**Table of work function and density of states near the Fermi level for films with (010) faces**

Using GPAW and RPBE, we calculated the work function and density of states near the Fermi level for 12 films with (010) faces, and the table shows the results. For the geometry, an earlier relaxation with PBE was used.

\begin{tabular}{lrrrr}
\hline
crystal & crystal structure & film & work function (eV) & DOS within 0.2 eV of the Fermi level (states/eV per atom) \\
\hline
Ni2PtIrSi4(010) & – & 12 Å, Pt at the surface & 4.499 & 0.4 \\
GaCoCuAs(010) & Pmn2\_1 & 5.8 Å & 4.323 & 0.8 \\
FeB(010) & Pnma & 8.8 Å & 4.721 & 0.9 \\
PdTeSe(010) & C2/m & 7.9 Å & 4.739 & 0.5 \\
Nb2Se3(010) & P2\_1/m & 6.9 Å & 4.743 & 0.5 \\
HfSi(010) & NiAs type & 9.7 Å & 4.366 & 0.3 \\
NbMo(010) & – & 9 Å, Mo at the surface & 4.318 & 1.0 \\
MoAsP(010) & Cmc2\_1 & 11.6 Å & 4.622 & 0.3 \\
Li3Mg2(010) & C2/m & 9.6 Å & 3.201 & 0.5 \\
ZrTaMo(010) & Cmmm & 20.8 Å & 4.080 & 1.3 \\
NiIrSi2(010) & – & 12 Å, Ir at the surface & 4.541 & 0.4 \\
Pt2SiGe(010) & P2\_1/m & 3.7 Å & 4.662 & 0.6 \\
\hline
\end{tabular}

In this set, the density of states near the Fermi level does not follow the work function in any obvious way. Although the work function of GaCoCuAs(010) (4.323 eV) is close to that of HfSi(010) (4.366 eV), the two differ clearly in density of states near the Fermi level: 0.8 states/eV per atom for GaCoCuAs(010), 0.3 states/eV per atom for HfSi(010).